## Table: mean nearest-neighbour distance, longitudinal speed of sound, effective electron mass and elastic constant C33 of crystals of three elements

Runs in VASP with LAK gave the mean nearest-neighbour distance, longitudinal speed of sound, effective electron mass and elastic constant C33 of the 6 crystals of three elements listed in the table.

```json
[
  {"crystal": "BeTeO4 (I-4)", "mean nearest-neighbour distance (Å)": 1.66, "longitudinal speed of sound (km/s)": 3.643, "electron mass (mₑ)": 0.60, "C33 (GPa)": 49},
  {"crystal": "BeSeO4 (I-4)", "mean nearest-neighbour distance (Å)": 1.63, "longitudinal speed of sound (km/s)": 4.781, "electron mass (mₑ)": 0.66, "C33 (GPa)": 83},
  {"crystal": "AlInAs2 (P-4m2)", "mean nearest-neighbour distance (Å)": 2.55, "longitudinal speed of sound (km/s)": 4.972, "electron mass (mₑ)": 0.09, "C33 (GPa)": 97},
  {"crystal": "Al3Sb2As (P3m1)", "mean nearest-neighbour distance (Å)": 2.60, "longitudinal speed of sound (km/s)": 5.227, "electron mass (mₑ)": 0.14, "C33 (GPa)": 122},
  {"crystal": "YGaN2 (P-4m2)", "mean nearest-neighbour distance (Å)": 2.09, "longitudinal speed of sound (km/s)": 6.002, "electron mass (mₑ)": 0.24, "C33 (GPa)": 198},
  {"crystal": "KNbO3 (R3m)", "mean nearest-neighbour distance (Å)": 2.05, "longitudinal speed of sound (km/s)": 6.107, "electron mass (mₑ)": 1.14, "C33 (GPa)": 210}
]
```

KNbO3 came out with the highest longitudinal speed of sound (6.107 km/s), while BeTeO4 had the lowest longitudinal speed of sound (3.643 km/s). Every crystal held the same rank in longitudinal speed of sound as in elastic constant C33.